This table contains 6 crystals that contain arsenic. For each, the effective electron mass, transverse speed of sound and longitudinal speed of sound were calculated with rev-vdW-DF2 in VASP.

```
crystal	electron mass (mₑ)	transverse speed of sound (km/s)	longitudinal speed of sound (km/s)
As2O3 (Fd-3m)	1.1	1.655	2.68
AlBAsN (Amm2)	0.5	3.070	6.36
B3AsN2 (Cm)	0.4	4.835	8.38
AlBAsN (R3m)	0.4	4.974	8.26
GaBAsN (Amm2)	0.3	2.792	5.54
InBAsN (Amm2)	0.2	2.114	4.60
```

As2O3 shows the largest effective electron mass in the table, 1.1 mₑ. The smallest effective electron mass, 0.2 mₑ, belongs to InBAsN. The effective electron mass and the longitudinal speed of sound appear unrelated in these data.

The calculations say nothing about whether every crystal here can be made. Some have so far existed only on paper.